The table below lists the elastic constant C12, shear modulus and Fermi velocity of 15 crystals that contain indium, all calculated with PBEsol in GPAW 26.7.0.

```json
[
  {"crystal": "Ca2LiIn", "structure": "Heusler", "C12 (GPa)": 22, "shear modulus (GPa)": 21.32, "mean Fermi velocity (×10⁵ m/s)": 3.5},
  {"crystal": "SrIn2", "structure": "P6/mmm", "C12 (GPa)": 25, "shear modulus (GPa)": 24.30, "mean Fermi velocity (×10⁵ m/s)": 7.8},
  {"crystal": "Li2InCd", "structure": "F-43m", "C12 (GPa)": 37, "shear modulus (GPa)": 24.77, "mean Fermi velocity (×10⁵ m/s)": 11.0},
  {"crystal": "LaIn3", "structure": "Cu3Au type", "C12 (GPa)": 40, "shear modulus (GPa)": 33.59, "mean Fermi velocity (×10⁵ m/s)": 4.6},
  {"crystal": "Li2InAg", "structure": "Heusler", "C12 (GPa)": 41, "shear modulus (GPa)": 20.02, "mean Fermi velocity (×10⁵ m/s)": 11.0},
  {"crystal": "YIn3", "structure": "Cu3Au type", "C12 (GPa)": 45, "shear modulus (GPa)": 31.31, "mean Fermi velocity (×10⁵ m/s)": 7.2},
  {"crystal": "Li2InCu", "structure": "F-43m", "C12 (GPa)": 46, "shear modulus (GPa)": 28.23, "mean Fermi velocity (×10⁵ m/s)": 10.0},
  {"crystal": "Li2InAg", "structure": "F-43m", "C12 (GPa)": 47, "shear modulus (GPa)": 21.93, "mean Fermi velocity (×10⁵ m/s)": 10.4},
  {"crystal": "LaIn", "structure": "CsCl type", "C12 (GPa)": 50, "shear modulus (GPa)": 21.86, "mean Fermi velocity (×10⁵ m/s)": 3.3},
  {"crystal": "InAuTe2", "structure": "P3m1", "C12 (GPa)": 52, "shear modulus (GPa)": 10.91, "mean Fermi velocity (×10⁵ m/s)": 3.3},
  {"crystal": "LuIn2Si", "structure": "P4/mmm", "C12 (GPa)": 56, "shear modulus (GPa)": 33.19, "mean Fermi velocity (×10⁵ m/s)": 7.4},
  {"crystal": "YIn", "structure": "CsCl type", "C12 (GPa)": 60, "shear modulus (GPa)": 23.56, "mean Fermi velocity (×10⁵ m/s)": 4.1},
  {"crystal": "InAgAu", "structure": "half-Heusler", "C12 (GPa)": 89, "shear modulus (GPa)": 1.14, "mean Fermi velocity (×10⁵ m/s)": 11.3},
  {"crystal": "InNi", "structure": "CsCl type", "C12 (GPa)": 126, "shear modulus (GPa)": 45.14, "mean Fermi velocity (×10⁵ m/s)": 7.3},
  {"crystal": "InCuPt2", "structure": "P4/mmm", "C12 (GPa)": 159, "shear modulus (GPa)": 69.84, "mean Fermi velocity (×10⁵ m/s)": 6.1}
]
```

Taken side by side, the elastic constant C12 and the shear modulus of these crystals scatter without a clear pattern. In the elastic constant C12 column the two ends are InCuPt2 and Ca2LiIn: InCuPt2 has the highest elastic constant C12 with 159 GPa, and Ca2LiIn the lowest elastic constant C12 with 22 GPa.